### Results for rhodium-doped crystals: distance to the site's neighbours and change in volume per atom

The table lists the distance to the site's neighbours and change in volume per atom of 6 rhodium-doped crystals, calculated with SevenNet-l3i5 in SevenNet.

```
crystal   crystal structure                      defect  mean distance to neighbours (Å)  change in volume (%)
CoNi4Ru3               P2/m  Rh-doped, cell of 32 atoms                           2.6237                 1.603
TiO2               P4_2/mnm  Rh-doped, cell of 48 atoms                           2.0166                 0.583
RuSi                  P2_13  Rh-doped, cell of 32 atoms                           2.7396                 0.116
IrSb3                  Im-3  Rh-doped, cell of 32 atoms                           2.6475                -0.076
FeCo              CsCl type  Rh-doped, cell of 32 atoms                           2.5024                -2.025
InSb            zinc blende  Rh-doped, cell of 32 atoms                           2.5790                -2.396
```

No consistent trend connects the distance to the site's neighbours with the change in volume per atom here. With 2.7396 Å, Rh-doped RuSi shows the largest distance to the site's neighbours. Rh-doped TiO2 shows the smallest, with 2.0166 Å.